# Comparing elastic constant C11 and Debye temperature across crystals of three elements

In this example we look at 15 crystals of three elements. For each of them the table gives the elastic constant C11 and Debye temperature, all calculated with PET-OMAD-S using UPET.

| crystal | structure | C11 (GPa) | elastic Debye temperature (K) |
|---|---|---|---|
| TiWN | P4/nmm | 403 | 427 |
| Hf2BC | R-3m | 356 | 446 |
| Ta3Si5C8 | P-4 | 292 | 511 |
| ZnAgPt2 | P4/mmm | 273 | 246 |
| SrAgO2 | P4/mmm | 263 | 367 |
| Al2NiRu | Heusler | 263 | 509 |
| AlIn2P3 | P3m1 | 121 | 330 |
| ZnGeAs2 | I-42d | 99 | 309 |
| Ca4Bi2O | I4/mmm | 91 | 263 |
| Ca3TlN | Pm-3m | 85 | 289 |
| CdHgS2 | P3m1 | 81 | 177 |
| In3Sb2As | I-4m2 | 79 | 204 |
| LiMgSn | half-Heusler | 52 | 212 |
| CsKS | P4/nmm | 29 | 153 |
| K4CdAs2 | R-3m | 26 | 163 |

As a rule of thumb for this table, a higher elastic constant C11 mostly comes with a higher Debye temperature, even if not every pair of crystals follows it. We should not expect the rule to hold for every pair. For ZnAgPt2 and AlIn2P3, the elastic constant C11 values are 273 GPa and 121 GPa, so ZnAgPt2 has the higher one, but the Debye temperature values are 246 K and 330 K, and the Debye temperature of ZnAgPt2 is lower. Of all the crystals listed, TiWN has the highest elastic constant C11 (403 GPa) and K4CdAs2 the lowest (26 GPa).